### Crystals of the CdI2 type, calculated Fermi velocity and density of states near the Fermi level

Calculations with r2SCAN in VASP gave the Fermi velocity and density of states near the Fermi level shown here. The set covers 8 crystals of the CdI2 type. The crystal structures were relaxed beforehand with PBE+D3(BJ). Mean atomic mass comes from the formula, not from the calculations.

| crystal | mean atomic mass (u) | mean Fermi velocity (×10⁵ m/s) | DOS within 0.2 eV of the Fermi level (states/eV per atom) |
|---|---|---|---|
| HfTe2 | 144.56 | 4.690 | 0.2 |
| TiSe2 | 68.60 | 3.949 | 0.2 |
| ZrTe2 | 115.47 | 5.165 | 0.3 |
| PtTe2 | 150.09 | 5.945 | 0.4 |
| VSe2 | 69.63 | 2.567 | 0.4 |
| TaS2 | 81.69 | 5.809 | 0.4 |
| TaSe2 | 112.96 | 5.884 | 0.5 |
| VS2 | 38.35 | 3.441 | 0.7 |

In most cases, where the mean atomic mass is higher, the Fermi velocity is higher. Compare HfTe2 and TaS2. HfTe2 has the higher mean atomic mass, 144.56 u against 81.69 u. Its Fermi velocity, 4.690 ×10⁵ m/s, is still lower than the 5.809 ×10⁵ m/s of TaS2.